For 8 crystals that contain aluminium, the Fermi velocities given here come from LDA calculations run in GPAW. The geometries were relaxed with PBE prior to these calculations. Unlike the other columns, the mean atomic mass follows directly from the formula.

```
crystal	structure	mean Fermi velocity (×10⁵ m/s)	mean atomic mass (u)
Al2Cu	CdI2 type	10.7	39.2
AlCoMo2	F-43m	2.1	69.5
MnAl2Cu	P4/mmm	4.1	43.1
Nb2AlCo	F-43m	2.0	67.9
Al2NiRh	P4/mmm	4.8	53.9
CrAlInCu	P4mm	3.6	64.3
Zr2MnAl	Heusler	2.6	66.1
Al2CoRu	Heusler	4.5	53.5
```

Among these crystals, the highest Fermi velocity belongs to Al2Cu and the lowest Fermi velocity to Nb2AlCo. Crystals with a higher Fermi velocity mostly have a lower mean atomic mass, though not without exception. Al2NiRh and MnAl2Cu go against this tendency: Al2NiRh has the higher Fermi velocity (4.8 ×10⁵ m/s against 4.1 ×10⁵ m/s), yet its mean atomic mass is higher (53.9 u against 43.1 u).